Listed below are 9 point defects in crystals that contain aluminium together with their change in volume per atom and distance to the site's neighbours. Each value is the result of a PBE calculation performed in the unnamed code.

```
crystal      crystal structure                      defect  change in volume (%)  mean distance to neighbours (Å)
Al2Ga2AsPN2                 P2  Sb-doped, cell of 32 atoms                 2.466                             2.55
AlGa2As2P                 P3m1  Sn-doped, cell of 24 atoms                 2.168                             2.60
Al3Ga5N8                  P3m1  Hg-doped, cell of 48 atoms                 1.701                             2.23
AlInO3                     R3c  Ge-doped, cell of 40 atoms                 1.369                             1.96
AlPt                     P2_13                      25% Ga                 0.763                             2.64
AlGa2N3                 P6_3mc  Si-doped, cell of 36 atoms                −0.025                             1.79
Cs3AlF6                  Fm-3m   H-doped, cell of 40 atoms                −0.066                             1.74
HfNbAlC                  P-3m1  Ga-doped, cell of 32 atoms                −0.121                             3.07
Al2CS                      R3m   N-doped, cell of 64 atoms                −0.810                             2.00
```

At the two ends of the range in change in volume per atom are N-doped Al2CS, with −0.810 %, and Sb-doped Al2Ga2AsPN2, with 2.466 %. For the crystals listed, the distance to the site's neighbours gives no reliable indication of the change in volume per atom. Sn-doped AlGa2As2P and AlPt with 25% Ga differ little in distance to the site's neighbours, with 2.60 Å and 2.64 Å respectively, but considerably in change in volume per atom, with 2.168 % and 0.763 %. The mean change in volume per atom is 1.578 % for the 4 crystals that contain gallium and 0.227 % for all other crystals in the table.